Comparing crystals of space group Cmcm by Poisson's ratio, shear modulus and minimum optical phonon frequency

This step of the workflow collects the Poisson's ratio, shear modulus and minimum optical phonon frequency of 11 crystals of space group Cmcm, each calculated with PET-OMat-S using UPET 0.3.1.

```
crystal	Poisson's ratio	shear modulus (GPa)	min. optical phonon at Γ (cm⁻¹)
CoRu	0.27	123	136.91
K4As3	0.24	10	36.89
K2PdAs2	0.25	11	46.26
K4Sb3	0.24	9	32.41
CoRh	0.27	93	126.59
Ni2AuSn	0.39	33	54.50
TiHS2	0.31	32	-702.25
WSiGe	0.21	137	123.61
FeAsO4	0.24	52	127.34
CaSi6	0.26	41	49.23
K4Bi3	0.25	7	18.33
```

Looking at the Poisson's ratio column, Ni2AuSn comes out on top with 0.39 and WSiGe at the bottom with 0.21. Knowing the Poisson's ratio of a crystal in this set says little about its shear modulus.

By convention, the phonon frequencies in this table are given as negative when they are imaginary. A structure with such a frequency is not stable in its present form.